Below are the minimum direct gaps of 10 crystals that contain copper. These were computed, not measured. We used GLLB-SC as run in GPAW 26.7.0. The crystal structures had been relaxed with PBE+D3(BJ) before these calculations. Unlike the other columns, the mean atomic mass was not computed. It was derived from the formula.

| crystal | structure | mean atomic mass (u) | minimum direct gap (eV) |
|---|---|---|---|
| AlCuF4 | Cmmm | 27.75 | 3.6 |
| CuI | P3m1 | 95.22 | 3.0 |
| InCuCl4 | P2/m | 53.36 | 2.6 |
| AlCuI3Br | Cm | 91.86 | 2.3 |
| InCuBr4 | C2/m | 83.00 | 2.1 |
| CuBiP2Se6 | P-31c | 80.83 | 1.8 |
| CuSbP2Se6 | P-31c | 72.11 | 1.5 |
| CuTe2Cl | P2_1/c | 88.55 | 1.4 |
| CuBiSbCl | P3m1 | 107.43 | 1.2 |
| InCuP2Se6 | P-31c | 71.41 | 1.1 |

Of all the crystals, AlCuF4 reached the largest minimum direct gap: 3.6 eV. InCuP2Se6 had the smallest minimum direct gap: 1.1 eV. Knowing the minimum direct gap did not help to predict the mean atomic mass here. The two were not clearly related. The mean minimum direct gap was 1.5 eV for the 3 crystals that contain selenium. It was 2.3 eV for all other crystals. Not all of these crystals are known to be makeable. Some exist only as calculations.